### Table of minimum direct gap, electron affinity and ionisation energy for films that contain oxygen

All values in the following table come from HSE06@PBE calculations in GPAW and give the minimum direct gap, electron affinity and ionisation energy of 8 films that contain oxygen. Before these calculations, all structures were relaxed with PBEsol.

```
crystal          crystal structure                    film  minimum direct gap (eV)  electron affinity (eV)  ionisation energy (eV)
LiGaO2(001)               P4_12_12                   4.8 Å                    4.242                    3.16                   7.399
YAlO3(100)                    Pnma                   5.3 Å                    4.854                    2.17                   7.022
MgZn2O3(11-20)                P3m1                   9.7 Å                    3.382                    3.79                   7.147
Zr3Hf3S4O8(001)                  –   8 Å, S at the surface                    3.407                    4.22                   7.585
MgZnO2(001)                      –  8 Å, Zn at the surface                    4.228                    3.24                   6.350
Al2O3(0001)                      –  9 Å, Al at the surface                    6.558                    1.41                   7.939
Ge2PNO(010)                     Cc                   6.2 Å                    2.273                    4.02                   6.255
SiGeO4(100)                   Cmmm                   6.1 Å                    5.182                    4.41                   9.596
```

On the whole, the minimum direct gap follows the ionisation energy: where the ionisation energy is higher, the minimum direct gap tends to be larger too. The tendency does not hold for Zr3Hf3S4O8(001) and YAlO3(100). Although the ionisation energy of Zr3Hf3S4O8(001) is higher (7.585 eV against 7.022 eV), its minimum direct gap is smaller than that of YAlO3(100) (3.407 eV against 4.854 eV). MgZnO2(001) and Ge2PNO(010) have nearly the same ionisation energy, 6.350 eV and 6.255 eV, yet their minimum direct gap differs clearly, at 4.228 eV and 2.273 eV.